**Table: mean nearest-neighbour distance and band gap of crystals that contain aluminium**

The 9 crystals that contain aluminium in the following table were each treated with r2SCAN in GPAW 26.7.0, and the table shows the calculated mean nearest-neighbour distance and band gap.

```
crystal              mean nearest-neighbour distance (Å)  band gap (eV)
Al4Cu4Te3SeS4 (P1)                                  2.37           1.58
Al2CuAsSe2 (I-4m2)                                  2.43           1.14
Al3BSb2As2 (Pmm2)                                   2.44           0.23
Al2InAs3 (P3m1)                                     2.48           1.38
HfAlNi (P-62m)                                      2.55           0.00
Al3W (I4/mmm)                                       2.70           0.00
Sr3AlAs3 (Cmce)                                     2.77           1.32
Zr10AlGaSn6 (P-31m)                                 2.87           0.00
YAl (CsCl type)                                     3.12           0.00
```

With a mean nearest-neighbour distance of 2.43 Å, Al2CuAsSe2 is very close to Al3BSb2As2 (2.44 Å), but the band gap differs markedly between the two (1.14 eV against 0.23 eV). On the whole, the band gap is smaller where the mean nearest-neighbour distance is larger. Compare Al2InAs3 with Al2CuAsSe2: Al2InAs3 has the larger mean nearest-neighbour distance (2.48 Å against 2.43 Å) but the larger band gap (1.38 eV against 1.14 eV). The mean band gap is 1.02 eV among the 4 crystals that contain arsenic and 0.32 eV among the remainder.